Summary of densities of states near the Fermi level in crystals that contain ruthenium

For 11 crystals that contain ruthenium, densities of states near the Fermi level were calculated with r2SCAN+SOC in the unnamed plane-wave code and are tabulated below. Relaxation of the structures was done earlier with PBEsol. The column of mean atomic mass needs no calculation, since the formula fixes it.

<table>
<tr><th>crystal</th><th>structure</th><th>DOS within 0.2 eV of the Fermi level (states/eV per atom)</th><th>mean atomic mass (u)</th></tr>
<tr><td>SrRu2As2</td><td>I4/mmm</td><td>0.316</td><td>88</td></tr>
<tr><td>Ta2RuW</td><td>P4/mmm</td><td>0.327</td><td>162</td></tr>
<tr><td>Ta2RuN3</td><td>P-62m</td><td>0.338</td><td>84</td></tr>
<tr><td>YRu2P2</td><td>I4/mmm</td><td>0.342</td><td>71</td></tr>
<tr><td>ZnPdRuPb</td><td>P4mm</td><td>0.403</td><td>120</td></tr>
<tr><td>NbAl4Ru5</td><td>P4/m</td><td>0.510</td><td>71</td></tr>
<tr><td>TiRu2W</td><td>P4/mmm</td><td>0.661</td><td>108</td></tr>
<tr><td>TiNbRu2</td><td>P4/mmm</td><td>0.670</td><td>86</td></tr>
<tr><td>TiTaRu2</td><td>P4/mmm</td><td>0.700</td><td>108</td></tr>
<tr><td>TiAlRu2</td><td>Heusler</td><td>0.836</td><td>69</td></tr>
<tr><td>Ru6WMo</td><td>P-6m2</td><td>0.960</td><td>111</td></tr>
</table>

Of all entries, Ru6WMo has the highest density of states near the Fermi level, at 0.960 states/eV per atom, and SrRu2As2 the lowest, at 0.316 states/eV per atom. No clear link between the mean atomic mass and the density of states near the Fermi level appears here.